The mean nearest-neighbour distance, formation energy and density of states near the Fermi level given below for 8 crystals that contain aluminium were obtained from RPBE calculations performed with Quantum ESPRESSO 7.5. We note that the mean atomic mass follows from the composition and was not computed.

| crystal | structure | mean nearest-neighbour distance (Å) | mean atomic mass (u) | formation energy (eV/atom) | DOS within 0.2 eV of the Fermi level (states/eV per atom) |
|---|---|---|---|---|---|
| Al2CuRh | P4/mmm | 2.613 | 55.10 | −0.63 | 0.384 |
| AlRu | CsCl type | 2.614 | 64.03 | −0.63 | 0.826 |
| Al3Ni2Rh | P-3m1 | 2.548 | 50.21 | −0.74 | 0.581 |
| Al3RhRu2 | P-3m1 | 2.608 | 64.33 | −0.80 | 0.535 |
| Al2RhRu | P4/mmm | 2.612 | 64.49 | −0.89 | 0.409 |
| Al2RhIr | P4/mmm | 2.619 | 87.27 | −0.99 | 0.321 |
| AlRh | CsCl type | 2.610 | 64.95 | −1.07 | 0.294 |
| Al2SeO2 | I4/mmm | 2.158 | 32.99 | −1.63 | 0.146 |

As a rule, though not in every case, the density of states near the Fermi level is higher for crystals whose formation energy is higher. Al2CuRh and Al3RhRu2 provide a counterexample. The formation energy of Al2CuRh is higher (−0.63 eV/atom against −0.80 eV/atom), but the density of states near the Fermi level of Al2CuRh is lower (0.384 states/eV per atom against 0.535 states/eV per atom). Of the crystals listed, 3 contain ruthenium. Their density of states near the Fermi level averages 0.590 states/eV per atom, whereas the remaining crystals average 0.345 states/eV per atom. Across the table, the density of states near the Fermi level is highest for AlRu (0.826 states/eV per atom) and lowest for Al2SeO2 (0.146 states/eV per atom).